For 8 films that contain cadmium, we calculated the ionisation energy and band gap with SCAN in VASP, and the results are collected in the table below. Prior to these calculations, all structures were relaxed with PBE.

| crystal | crystal structure | film | ionisation energy (eV) | band gap (eV) |
|---|---|---|---|---|
| Cd2P3Cl(001) | C2/c | 11.3 Å | 5.3 | 0.230 |
| CdHgTeSe(11-20) | R3m | 9.1 Å | 5.5 | 1.098 |
| BeCd2Se2S(010) | Imm2 | 6.1 Å | 5.4 | 1.678 |
| Cd5Te4S(11-20) | R3m | 6.9 Å | 5.6 | 1.701 |
| Zn2Cd3TeSe4(010) | Cm | 6.5 Å | 5.8 | 1.861 |
| Cd6Te5Se(10-10) | P31m | 6.9 Å | 5.8 | 1.941 |
| Mg2ZnCdO4(11-20) | P3m1 | 5.1 Å | 5.8 | 1.955 |
| MgCdSe2(11-20) | P3m1 | 8.6 Å | 6.4 | 2.442 |

- At 2.442 eV, the band gap of MgCdSe2(11-20) is the largest in the table. That of Cd2P3Cl(001), 0.230 eV, is the smallest.
- With few exceptions, the ionisation energy is higher where the band gap is larger.
- One departure from this trend involves BeCd2Se2S(010) and CdHgTeSe(11-20): although the band gap of BeCd2Se2S(010) is larger (1.678 eV versus 1.098 eV), its ionisation energy, 5.4 eV, is lower than that of CdHgTeSe(11-20), 5.5 eV.